## Crystals of space group P2_1/m that contain nitrogen, with computed mean nearest-neighbour distance, lattice parameter c and lattice parameter b

The following values of mean nearest-neighbour distance, lattice parameter c and lattice parameter b were computed for 7 crystals of space group P2_1/m that contain nitrogen. All calculations were performed with LDA in VASP.

| crystal | mean nearest-neighbour distance (Å) | c (Å) | b (Å) |
|---|---|---|---|
| YSc2N3 | 2.2328 | 7.91 | 3.230 |
| YGa2N3 | 1.9649 | 8.42 | 3.141 |
| Hf2GeN4 | 1.9294 | 8.54 | 3.325 |
| GeSn2N4 | 1.9099 | 8.54 | 3.286 |
| SiGeSnN4 | 1.7978 | 8.20 | 3.101 |
| Ge2SiN4 | 1.7680 | 7.87 | 3.005 |
| Si2GeN4 | 1.7403 | 7.73 | 2.950 |

As a rule, though not without exceptions, the lattice parameter b is larger for those crystals whose lattice parameter c is larger. Exceptions do occur. For YGa2N3, a lattice parameter c of 8.42 Å is found together with a lattice parameter b of 3.141 Å, and for YSc2N3, a lattice parameter c of 7.91 Å together with a lattice parameter b of 3.230 Å. Thus YGa2N3 has the larger lattice parameter c, but its lattice parameter b is smaller. The table may be divided into the 3 crystals that contain silicon and the others. The mean lattice parameter c is 7.93 Å in the first group and 8.35 Å in the second.